# Films that contain antimony: band gap, electron affinity and ionisation energy

The following table covers 10 films that contain antimony. The band gap, electron affinity and ionisation energy given there were calculated in VASP with HSE06. All structures had first been relaxed with r2SCAN, and the calculations were made on those.

| crystal | crystal structure | film | band gap (eV) | electron affinity (eV) | ionisation energy (eV) |
|---|---|---|---|---|---|
| AlIn2SbP2(010) | Imm2 | 6.4 Å | 0.404 | 4.6 | 5.0 |
| Sr2Ca2BiSbO(100) | I4mm | 9.5 Å | 0.464 | 2.4 | 2.9 |
| AgSbSe(010) | Pnma | 4.3 Å | 0.808 | 4.5 | 5.3 |
| InSb(110) | zinc blende | 11.5 Å | 1.195 | 3.7 | 4.9 |
| GaSb(110) | zinc blende | 8.8 Å | 1.196 | 3.7 | 4.9 |
| AlGa4Sb2As3(11-20) | R3m | 8.3 Å | 1.485 | 3.7 | 5.2 |
| Al2Ga3Sb4As(100) | Imm2 | 4.3 Å | 1.528 | 3.9 | 5.4 |
| Ga2InSbAs2(100) | Imm2 | 8.4 Å | 1.544 | 3.6 | 5.1 |
| GaIn3Sb2As2(010) | Cm | 4.4 Å | 1.879 | 3.5 | 5.4 |
| Al3BiSbAs(11-20) | P3m1 | 4.3 Å | 2.152 | 3.4 | 5.5 |

Of the crystals in the table, Al3BiSbAs(11-20) has the highest ionisation energy, at 5.5 eV, and Sr2Ca2BiSbO(100) has the lowest ionisation energy, at 2.9 eV. There is a general tendency for the ionisation energy to be higher where the band gap is larger.

An exception can be seen in GaSb(110), whose band gap (1.196 eV) is larger than that of AgSbSe(010) (0.808 eV), while its ionisation energy (4.9 eV) is lower than that of AgSbSe(010) (5.3 eV). Averaged over the 5 crystals that contain arsenic, the ionisation energy is 5.3 eV. For the remaining crystals it is 4.6 eV.